The table below lists the maximum gap near the Fermi level and defect formation energy of 12 point defects in crystals that contain selenium. All values were calculated with r2SCAN in GPAW.

```
crystal     crystal structure                                                     defect  max. gap near the Fermi level (eV)  defect formation energy (eV)
MgPb2Se2S               P-3m1                        Pb-on-Mg antisite, cell of 24 atoms                                 0.5                           1.7
BiSbTe2Se                   –  Te-on-Se antisite (next to 3 Sb), sheet, cell of 20 atoms                                 0.9                           0.1
MgCdSeS                  P3m1                         S-on-Se antisite, cell of 36 atoms                                 2.0                          -0.3
Al4TeSeS2                   –                        Se vacancy, sheet, cell of 31 atoms                                 1.5                           3.8
In2CdSe4                  I-4                          Cd interstitial, cell of 36 atoms                                 1.2                           1.6
RuSe2                    Pa-3                               Ru vacancy, cell of 23 atoms                                 0.3                           1.2
Be4TeSe3                P-43m                               Se vacancy, cell of 31 atoms                                 1.7                           5.2
Pb2TeSe                    Cm                 Pb vacancy (site 6 of 6), cell of 23 atoms                                 0.9                           2.3
Cd2SeS                   P3m1                 Se vacancy (site 2 of 2), cell of 31 atoms                                 1.3                           3.2
Cd2HgTe2Se               P3m1                        Hg-on-Se antisite, cell of 24 atoms                                 0.3                           3.0
Zn6TeSe3S2               P3m1           S-on-Se antisite (site 1 of 3), cell of 36 atoms                                 0.8                          -0.2
ZrSe2                  P2_1/c                 Se vacancy (4-fold site), cell of 23 atoms                                 0.9                           1.1
```

The maximum gap near the Fermi level did not follow the defect formation energy in any recognizable way among these crystals. The defects carried no charge, and their energies were referenced to the pure elements as the source and sink of atoms.